## The surface energy, minimum direct gap and ionisation energy of films that contain oxygen as calculated

Listed here are the surface energy, minimum direct gap and ionisation energy of 7 films that contain oxygen, each value calculated with r2SCAN in the unnamed code.

```
crystal           crystal structure    film  surface energy (J/m²)  minimum direct gap (eV)  ionisation energy (eV)
RbReO4(001)                  I4_1/a   6.5 Å                    0.2                     4.80                     7.7
ThZrTiO6(010)                    Cm   7.8 Å                    1.0                     3.72                     6.4
GaHO2(010)                     Pnma   7.4 Å                    1.5                     3.22                     6.9
Li3AlGa2O6(010)                  Cm   9.2 Å                    0.9                     2.48                     6.2
Mg2ZnCdO4(11-20)               P3m1   6.7 Å                    1.2                     2.04                     5.8
SrSnO3(001)                    Pnma   8.6 Å                    1.4                     1.83                     6.2
SnO2(101)                    rutile  13.3 Å                    1.7                     1.30                     7.5
```

The surface energy ranges from 0.2 J/m² for RbReO4(001) to 1.7 J/m² for SnO2(101). Crystals with a higher surface energy mostly have a smaller minimum direct gap. One deviation concerns GaHO2(010) and Mg2ZnCdO4(11-20): with 1.5 J/m² against 1.2 J/m², GaHO2(010) has the higher surface energy, yet its minimum direct gap, 3.22 eV, is larger than the 2.04 eV of Mg2ZnCdO4(11-20).